LAMMPS 22 Jul 2025 calculations at the Stillinger-Weber level supplied the Poisson's ratio and volume per atom of the 12 crystals of four elements collected here. Mean atomic masses are fixed by the formula alone and are not outputs of the calculations.

| crystal | structure | mean atomic mass (u) | Poisson's ratio | volume per atom (Å³) |
|---|---|---|---|---|
| Cd3Hg3Te5Se | P3m1 | 138 | 0.319 | 32.8 |
| ZnCdHg2Te4 | Pmm2 | 136 | 0.332 | 32.3 |
| ZnHg2Te2Se | Imm2 | 133 | 0.342 | 29.8 |
| CdHgTeS | P3m1 | 118 | 0.322 | 29.0 |
| Cd4TeSe2S | P1 | 96 | 0.263 | 28.4 |
| ZnCd3TeSe3 | Amm2 | 96 | 0.275 | 27.9 |
| ZnHgTeS | P-4m2 | 106 | 0.349 | 26.4 |
| CdHg2SeS2 | Cmc2_1 | 109 | 0.310 | 26.0 |
| Zn2Cd4TeS5 | P3m1 | 72 | 0.276 | 24.5 |
| ZnHgSeS | R3m | 94 | 0.334 | 24.0 |
| Zn3Hg2SeS4 | Imm2 | 80 | 0.359 | 22.4 |
| Zn3HgSeS3 | R3m | 71 | 0.332 | 21.9 |

Where the mean atomic mass is higher, the volume per atom is usually larger too. CdHg2SeS2 and Cd4TeSe2S do not fit the pattern. The mean atomic mass of CdHg2SeS2, 109 u, is higher than that of Cd4TeSe2S, 96 u, but its volume per atom is smaller: 26.0 Å³ versus 28.4 Å³.